**Computed maximum shift of a host atom, density of states near the Fermi level and outward shift of the neighbours for point defects in crystals that contain carbon**

Calculations with r2SCAN, run in the unnamed plane-wave code, supply the maximum shift of a host atom, density of states near the Fermi level and outward shift of the neighbours of the 18 point defects in crystals that contain carbon in the table.

| crystal | crystal structure | defect | max. shift of a host atom (Å) | DOS within 0.4 eV of the Fermi level (states/eV per atom) | mean outward shift of neighbours (Å) |
|---|---|---|---|---|---|
| Hf4TiC5 | R-3m | C vacancy (site 2 of 3), cell of 39 atoms | 0.1 | 0.158 | 0.074 |
| GeSn4C3 | R3m | Sn-on-Ge antisite, cell of 32 atoms | 0.2 | 0.173 | 0.118 |
| Ge3C | P2/m | C vacancy, cell of 31 atoms | 1.7 | 0.187 | 0.255 |
| Zr2Hf4C3N3 | Cm | N vacancy (site 3 of 3), cell of 23 atoms | 0.0 | 0.226 | 0.037 |
| Hf2Ta2NbC5 | R3m | C vacancy (next to 3 Hf and 3 Nb), cell of 29 atoms | 0.2 | 0.230 | 0.122 |
| TiTaNb2C4 | P2/m | Nb vacancy (site 1 of 2), cell of 31 atoms | 0.1 | 0.256 | 0.043 |
| GePb3C2 | P3m1 | Pb vacancy (next to 1 C), cell of 23 atoms | 0.8 | 0.276 | -0.104 |
| Hf2TaNbC4 | C2/m | C vacancy (site 4 of 4), cell of 31 atoms | 0.1 | 0.276 | 0.056 |
| Zr4CN3 | P4/mmm | N vacancy (site 2 of 2), +2.4% biaxial strain in the (001) plane, cell of 31 atoms | 0.1 | 0.305 | 0.089 |
| HfTa2Nb2C5 | Cm | C vacancy (site 1 of 5), cell of 29 atoms | 0.1 | 0.316 | 0.092 |
| TiNbCN | C2/m | N-on-C antisite, cell of 32 atoms | 0.0 | 0.342 | 0.018 |
| TiWC2 | P-6m2 | Ti-on-W antisite, cell of 32 atoms | 0.0 | 0.346 | 0.019 |
| Nb2AsC | P6_3/mmc | As-on-C antisite, cell of 32 atoms | 0.2 | 0.346 | 0.231 |
| NbSiC2 | P6_3mc | Si-on-Nb antisite, cell of 32 atoms | 0.2 | 0.349 | -0.169 |
| Ti3Ta3Al2C4 | P-3m1 | C vacancy (site 1 of 2), cell of 47 atoms | 0.1 | 0.357 | 0.053 |
| HfMoCN | P3m1 | N-on-C antisite, cell of 36 atoms | 0.0 | 0.362 | 0.002 |
| NbWSi2C4 | P3m1 | Si vacancy (site 1 of 2), cell of 31 atoms | 0.2 | 0.385 | 0.208 |
| Ti3Nb2CN4 | Cm | N vacancy (site 4 of 4), cell of 29 atoms | 0.1 | 0.386 | 0.083 |

Across the table, the density of states near the Fermi level and the outward shift of the neighbours appear unrelated. Of all entries, the N vacancy in Ti3Nb2CN4 shows the highest density of states near the Fermi level (0.386 states/eV per atom), while the C vacancy in Hf4TiC5 shows the lowest (0.158 states/eV per atom).